For this exercise we take 12 films with (100) faces and tabulate their density of states near the Fermi level and net spin moment per atom, values that were calculated with LDA using SIESTA 5.4.2. Before these calculations, the structures were relaxed with PBEsol, a different method.

```
crystal         crystal structure                     film  DOS within 0.2 eV of the Fermi level (states/eV per atom)  net moment per atom (μB)
VNi3Rh5(100)                    –   8 Å, Ni at the surface                                                       1.58                       0.0
CoRuSiGe(100)                P2_1                   13.9 Å                                                       0.62                       0.1
HfVO4(100)                   Cmmm                   13.1 Å                                                       0.24                       0.2
Ni2Cu3(100)                  C2/m                    3.6 Å                                                       1.12                       0.2
VO2(100)                 P4_2/mnm                    6.8 Å                                                       0.50                       0.3
Ni3Pd(100)                   Pmmn                    6.2 Å                                                       2.02                       0.6
Co2Sb(100)                 P4/nmm                    9.3 Å                                                       1.43                       0.6
YMnAl(100)                 P4/nmm                    6.3 Å                                                       0.83                       0.7
CaMnFeAs2(100)              I-4m2                    5.7 Å                                                       0.79                       0.9
CoPd(100)                    Pmmn                    7.9 Å                                                       1.14                       1.1
Co4Pd3(100)                     –  10 Å, Pd at the surface                                                       1.10                       1.1
Fe2Ni3(100)                  C2/m                    3.6 Å                                                       1.30                       1.6
```

Of all the crystals in the table, Fe2Ni3(100) has the largest net spin moment per atom, 1.6 μB, and VNi3Rh5(100) the smallest, 0.0 μB. If we compare the density of states near the Fermi level with the net spin moment per atom, no clear pattern emerges from these crystals. The crystals Ni2Cu3(100) and Co4Pd3(100) have nearly the same density of states near the Fermi level, 1.12 states/eV per atom and 1.10 states/eV per atom, yet their net spin moment per atom differs clearly: 0.2 μB against 1.1 μB. If we split the table, the 3 crystals that contain vanadium come to a mean net spin moment per atom of 0.2 μB, and the remaining ones to 0.8 μB.